### Longitudinal speed of sound, formation energy and Young's modulus of crystals of space group P-3m1 that contain sulfur: calculated values

We calculated the longitudinal speed of sound, formation energy and Young's modulus of 8 crystals of space group P-3m1 that contain sulfur with PBEsol, running VASP 6.6.1, and the values are set out in the table below.

```json
[
  {"crystal": "CsAu3S2", "longitudinal speed of sound (km/s)": 1.6, "formation energy (eV/atom)": -0.4582, "Young's modulus (GPa)": 14},
  {"crystal": "In3Te2S", "longitudinal speed of sound (km/s)": 3.2, "formation energy (eV/atom)": -0.3170, "Young's modulus (GPa)": 37},
  {"crystal": "Ag2PbS2", "longitudinal speed of sound (km/s)": 3.6, "formation energy (eV/atom)": -0.2235, "Young's modulus (GPa)": 59},
  {"crystal": "CdPb2S3", "longitudinal speed of sound (km/s)": 3.7, "formation energy (eV/atom)": -0.5349, "Young's modulus (GPa)": 70},
  {"crystal": "MgPb2SeS2", "longitudinal speed of sound (km/s)": 3.9, "formation energy (eV/atom)": -0.7888, "Young's modulus (GPa)": 79},
  {"crystal": "SnPb2S3", "longitudinal speed of sound (km/s)": 3.9, "formation energy (eV/atom)": -0.5178, "Young's modulus (GPa)": 84},
  {"crystal": "KTiS2", "longitudinal speed of sound (km/s)": 6.0, "formation energy (eV/atom)": -1.3852, "Young's modulus (GPa)": 94},
  {"crystal": "NaCrS2", "longitudinal speed of sound (km/s)": 5.9, "formation energy (eV/atom)": -0.9445, "Young's modulus (GPa)": 96}
]
```

The values of the formation energy spanned the range between KTiS2, with -1.3852 eV/atom, and Ag2PbS2, with -0.2235 eV/atom. The formation energy and the longitudinal speed of sound largely ran against each other: a higher formation energy usually came with a lower longitudinal speed of sound. This did not hold for Ag2PbS2 and CsAu3S2. The formation energy of Ag2PbS2 was higher (-0.2235 eV/atom against -0.4582 eV/atom), while its longitudinal speed of sound was higher (3.6 km/s against 1.6 km/s).